**Table of maximum zone-centre phonon frequency without LO shift, minimum optical phonon frequency and density for crystals of three elements**

For 9 crystals of three elements, maximum zone-centre phonon frequency without LO shift, minimum optical phonon frequency and density were computed using PET-OMAD-S in UPET, and the results are collected below.

\begin{tabular}{lrrrr}
\hline
crystal & structure & max. phonon at Γ, no LO shift (cm⁻¹) & min. optical phonon at Γ (cm⁻¹) & density (g/cm³) \\
\hline
Pb3BiN & Pm-3m & 70 & -156.79 & 10.9 \\
NaAuTe & P4/nmm & 155 & -28.65 & 7.9 \\
La2CdPb & Amm2 & 130 & 46.25 & 7.8 \\
CdSnTe2 & P4/mmm & 112 & 28.51 & 7.0 \\
Cd6As3P & R-3m & 231 & -56.53 & 6.2 \\
LaYO3 & P3m1 & 444 & 128.88 & 6.2 \\
LiInGe & half-Heusler & 258 & 181.59 & 5.2 \\
SrGeSb & R3 & 221 & -44.45 & 5.2 \\
CrWO6 & Cmmm & 993 & -597.69 & 5.0 \\
\hline
\end{tabular}

The maximum zone-centre phonon frequency without LO shift mostly runs against the density here, with some exceptions. Compare NaAuTe with CdSnTe2. The density of NaAuTe is 7.9 g/cm³, that of CdSnTe2 7.0 g/cm³, and yet the maximum zone-centre phonon frequency without LO shift of NaAuTe (155 cm⁻¹) is higher than that of CdSnTe2 (112 cm⁻¹).

For the phonon table: imaginary frequencies are given as negative numbers. If one is present, this form of the structure is not stable.